Computed phonon-limited resistivity at 300 K, elastic constant C13 and maximum zone-centre phonon frequency without LO shift for a set of crystals that contain magnesium

The table below lists the phonon-limited resistivity at 300 K, elastic constant C13 and maximum zone-centre phonon frequency without LO shift of 11 crystals that contain magnesium, as calculated with PBEsol in the unnamed plane-wave code.

| crystal | structure | resistivity from phonons at 300 K (μΩ cm) | C13 (GPa) | max. phonon at Γ, no LO shift (cm⁻¹) |
|---|---|---|---|---|
| Y3Mg2Al | P-3m1 | 53.7 | 16.0 | 241.6 |
| Y3Mg2Sn | P-3m1 | 52.9 | 18.3 | 234.8 |
| Y3Mg2Zn | P-3m1 | 75.5 | 20.4 | 240.7 |
| SrMg2InSn | I4mm | 15.3 | 23.3 | 236.5 |
| SrMg2InGe | I4mm | 17.0 | 25.2 | 254.2 |
| SrMg2AlIn | I4mm | 17.7 | 33.0 | 274.5 |
| LaMgBN | P4/nmm | 25.2 | 39.8 | 1071.8 |
| MgTi4InC2 | P-6m2 | 19.2 | 42.0 | 648.3 |
| LaMg2Ge2 | P-3m1 | 21.2 | 42.1 | 243.7 |
| MgB2 | P6/mmm | 5.9 | 43.0 | 693.8 |
| MgNbPt2 | P4/mmm | 9.2 | 129.6 | 298.3 |

The phonon-limited resistivities at 300 K roughly run against the elastic constants C13, with the lower phonon-limited resistivities at 300 K found mostly among the crystals of higher elastic constant C13. Compare LaMg2Ge2 and SrMg2InSn: the elastic constant C13 is higher for LaMg2Ge2 (42.1 GPa against 23.3 GPa), whereas the phonon-limited resistivity at 300 K of LaMg2Ge2 is higher (21.2 μΩ cm against 15.3 μΩ cm). This does not follow the tendency. For LaMgBN and SrMg2InGe, the tendency is not followed either. LaMgBN is found to have the higher elastic constant C13 of the two (39.8 GPa and 25.2 GPa, respectively), whereas the phonon-limited resistivity at 300 K calculated for LaMgBN (25.2 μΩ cm) is higher than that calculated for SrMg2InGe (17.0 μΩ cm).